**Computed lattice parameter a, Fermi velocity and minimum optical phonon frequency across crystals of the Cu3Au type**

This table contains 7 crystals of the Cu3Au type and their lattice parameter a, Fermi velocity and minimum optical phonon frequency, each calculated with AM05 in SIESTA 5.4.2.

```json
[
  {"crystal": "ZnAl3", "a (Å)": 3.947, "mean Fermi velocity (×10⁵ m/s)": 14.592, "min. optical phonon at Γ (cm⁻¹)": 154.93},
  {"crystal": "YSn3", "a (Å)": 4.653, "mean Fermi velocity (×10⁵ m/s)": 7.428, "min. optical phonon at Γ (cm⁻¹)": 75.08},
  {"crystal": "ZnPt3", "a (Å)": 3.867, "mean Fermi velocity (×10⁵ m/s)": 4.534, "min. optical phonon at Γ (cm⁻¹)": 118.44},
  {"crystal": "Zr3Ag", "a (Å)": 4.353, "mean Fermi velocity (×10⁵ m/s)": 2.812, "min. optical phonon at Γ (cm⁻¹)": 119.27},
  {"crystal": "TiPt3", "a (Å)": 3.889, "mean Fermi velocity (×10⁵ m/s)": 2.709, "min. optical phonon at Γ (cm⁻¹)": 109.55},
  {"crystal": "NbCo3", "a (Å)": 3.589, "mean Fermi velocity (×10⁵ m/s)": 2.541, "min. optical phonon at Γ (cm⁻¹)": 197.23},
  {"crystal": "Ni3Ge", "a (Å)": 3.527, "mean Fermi velocity (×10⁵ m/s)": 1.620, "min. optical phonon at Γ (cm⁻¹)": 175.50}
]
```

- Across the table, the lattice parameter a generally falls as the minimum optical phonon frequency rises.
- ZnAl3 and ZnPt3 run against this tendency: ZnAl3 has the higher minimum optical phonon frequency (154.93 cm⁻¹ against 118.44 cm⁻¹), yet its lattice parameter a is larger (3.947 Å against 3.867 Å).
- Likewise, Zr3Ag has a higher minimum optical phonon frequency than TiPt3 (119.27 cm⁻¹ and 109.55 cm⁻¹, respectively), while the lattice parameter a of Zr3Ag (4.353 Å) is larger than that of TiPt3 (3.889 Å).
- The minimum optical phonon frequency ranges from 75.08 cm⁻¹ for YSn3 to 197.23 cm⁻¹ for NbCo3.